Calculated minimum direct gap, electron affinity and ionisation energy of films that contain tin

Below are 8 films that contain tin with their minimum direct gap, electron affinity and ionisation energy, each calculated with revTPSS using VASP 6.6.1. The calculations use crystal structures relaxed beforehand with another method, PBE.

```
crystal,crystal structure,film,minimum direct gap (eV),electron affinity (eV),ionisation energy (eV)
Si5Sn(11-20),P3m1,"8.0 Å, H-capped",1.190,3.59,4.78
Si3Sn(10-10),P-3m1,"7.0 Å, H-capped",0.615,3.88,4.45
MgSnN2(11-20),P3m1,8.6 Å,0.265,4.78,5.05
SnPbTeS(11-20),R3m,8.8 Å,1.124,3.57,4.59
Li2SnN2(10-11),P-3m1,7.6 Å,1.397,2.61,3.81
MgSnP2(110),I-42d,4.2 Å,1.690,4.09,5.75
GeSnO4(100),Cmmm,13.1 Å,0.808,7.24,8.03
CdMoSnO6(11-20),P312,10.7 Å,2.036,5.40,7.43
```

The table places GeSnO4(100) at the top in electron affinity with 7.24 eV and Li2SnN2(10-11) at the bottom with 2.61 eV. A larger electron affinity generally goes along with a higher ionisation energy in this table, although the trend is not strict. Against the trend, the ionisation energy of Si3Sn(10-10) is lower than that of Si5Sn(11-20), 4.45 eV against 4.78 eV, although its electron affinity is larger, 3.88 eV against 3.59 eV.